Computed values for films that contain iridium: mean nearest-neighbour distance and surface energy

The table below covers 11 films that contain iridium. For each one it gives the mean nearest-neighbour distance and surface energy as I computed them with MACE-MPA-0 in MACE 0.3.16.

\begin{tabular}{lrrrr}
\hline
crystal & crystal structure & film & mean nearest-neighbour distance (Å) & surface energy (J/m²) \\
\hline
NiIrRuSi6(100) & Imm2 & 5.8 Å & 2.366 & 1.3 \\
LaNiIrAs2(100) & P4/nmm & 6.5 Å & 2.533 & 0.9 \\
LaIrSi3(100) & I4mm & 6.4 Å & 2.542 & 1.2 \\
AlIr(110) & CsCl type & 10.5 Å & 2.564 & 1.9 \\
CoIr2(0001) & CdI2 type & 6.4 Å & 2.569 & 1.9 \\
Rh2Ir(11-20) & CdI2 type & 6.8 Å & 2.634 & 2.6 \\
IrSbTe(100) & Pca2\_1 & 12.8 Å & 2.638 & 0.8 \\
PtIr3(010) & Pmmn & 7.7 Å & 2.664 & 2.6 \\
Al3Ir(111) & Cu3Au type & 13.3 Å & 2.686 & 0.9 \\
Pt4Ir(001) & I4/m & 5.9 Å & 2.713 & 2.0 \\
In2Ir(010) & Fddd & 10.0 Å & 2.715 & 0.8 \\
\hline
\end{tabular}

Pt4Ir(001) and In2Ir(010) are a good example that a similar mean nearest-neighbour distance doesn't mean a similar surface energy. The mean nearest-neighbour distance values are 2.713 Å and 2.715 Å, the surface energy values 2.0 J/m² and 0.8 J/m². The mean nearest-neighbour distance tells you little about the surface energy in this table. I don't see a consistent pattern.